Net spin moment per atom and band gap across crystals that contain nickel

The table lists net spin moment per atom and band gap for 8 crystals that contain nickel, calculated with PBE+U in VASP. Geometry came from a prior PBE relaxation. Atomic masses were taken from the formulas. They are not calculation output.

```
crystal,net moment per atom (μB),band gap (eV),mean atomic mass (u)
Nd2NiO4 (I4/mmm),0.97,0.0,59
NiH4BrClO2 (Cm),0.22,2.9,23
RbK3Ni2O4 (Amm2),0.40,2.8,38
KNiF3 (cubic perovskite),0.00,5.2,31
RbNiCl3 (P6_3/mmc),0.40,3.3,50
CsRbNi2Cl6 (P-6m2),0.40,3.4,55
Sr2FeNiO6 (P4/mmm),0.43,0.0,39
NiF2 (rutile),0.00,4.8,32
```

A larger band gap generally goes with a smaller net spin moment per atom, though not in every case. CsRbNi2Cl6 and NiH4BrClO2 go against this tendency. CsRbNi2Cl6 has the larger band gap (3.4 eV against 2.9 eV), yet its net spin moment per atom is larger: 0.40 μB against 0.22 μB. Mean band gap: 1.4 eV for the 4 crystals that contain oxygen, 4.2 eV for the rest.